### Formation energy, volume per atom and density of crystals of space group I4mm: calculated values

Calculations with rev-vdW-DF2 in CP2K 2026.2 were made for 10 crystals of space group I4mm, and the formation energy, volume per atom and density obtained from them are listed below.

```
crystal,formation energy (eV/atom),volume per atom (Å³),density (g/cm³)
Hg2IBr,-0.499,33.78,7.472
Hg2ICl,-0.528,32.60,7.177
Hg2IF,-0.738,30.25,7.507
LaRhSn3,-0.535,26.20,7.579
LaRhGe3,-0.716,20.60,7.411
LaGa3Rh,-0.698,20.12,7.442
Sc2Hf2CuAg3,-0.141,19.05,9.087
LaRhSi3,-0.776,18.29,5.922
Sc2Hf2Cu3Ag,-0.193,17.64,8.771
WSiGe,-0.013,14.62,10.770
```

The highest density in the table was that of WSiGe, 10.770 g/cm³, and the lowest was that of LaRhSi3, 5.922 g/cm³. In most cases, a crystal with a higher density than another also had a higher formation energy. An exception was found in Hg2IF and Hg2ICl. Although the density was higher for Hg2IF (7.507 g/cm³) than for Hg2ICl (7.177 g/cm³), the formation energy of Hg2IF was lower: -0.738 eV/atom against -0.528 eV/atom. LaRhSn3 and Hg2IBr also ran against the tendency. LaRhSn3 had the higher density, 7.579 g/cm³ against 7.472 g/cm³, but its formation energy was lower, -0.535 eV/atom compared with -0.499 eV/atom. The series LaRhSi3 5.922 g/cm³, LaRhGe3 7.411 g/cm³, LaRhSn3 7.579 g/cm³ showed a steady rise of the density as one element was replaced by the next one down its group.